# Lattice parameter c and volume per atom for crystals with the wurtzite structure

For 14 crystals with the wurtzite structure, the lattice parameter c and volume per atom below were calculated with HSE06 using VASP 6.6.1.

<table>
<tr><th>crystal</th><th>c (Å)</th><th>volume per atom (Å³)</th></tr>
<tr><td>MnS</td><td>6.49</td><td>22.97</td></tr>
<tr><td>HgTe</td><td>7.61</td><td>35.44</td></tr>
<tr><td>InAs</td><td>7.07</td><td>28.42</td></tr>
<tr><td>HgSe</td><td>7.15</td><td>29.60</td></tr>
<tr><td>SiC</td><td>5.03</td><td>10.27</td></tr>
<tr><td>InN</td><td>5.70</td><td>15.47</td></tr>
<tr><td>CdTe</td><td>7.60</td><td>35.35</td></tr>
<tr><td>MgO</td><td>5.05</td><td>11.79</td></tr>
<tr><td>GeC</td><td>5.29</td><td>11.83</td></tr>
<tr><td>BP</td><td>5.27</td><td>11.54</td></tr>
<tr><td>HgO</td><td>5.73</td><td>17.67</td></tr>
<tr><td>GaAs</td><td>6.59</td><td>22.86</td></tr>
<tr><td>ZnTe</td><td>7.13</td><td>28.99</td></tr>
<tr><td>ZnO</td><td>5.24</td><td>12.04</td></tr>
</table>

HgTe has the largest lattice parameter c in the table (7.61 Å), SiC the smallest lattice parameter c (5.03 Å). The lattice parameter c mostly follows the volume per atom, being larger in crystals whose volume per atom is larger. MnS is an exception: its volume per atom is larger than that of GaAs (22.97 Å³ against 22.86 Å³), yet its lattice parameter c is smaller (6.49 Å against 6.59 Å). Series with one element going down a group: ZnTe 7.13 Å, CdTe 7.60 Å, HgTe 7.61 Å. The lattice parameter c rises throughout. Averaged over the 3 crystals that contain tellurium, the lattice parameter c is 7.45 Å. Over the others it is 5.87 Å.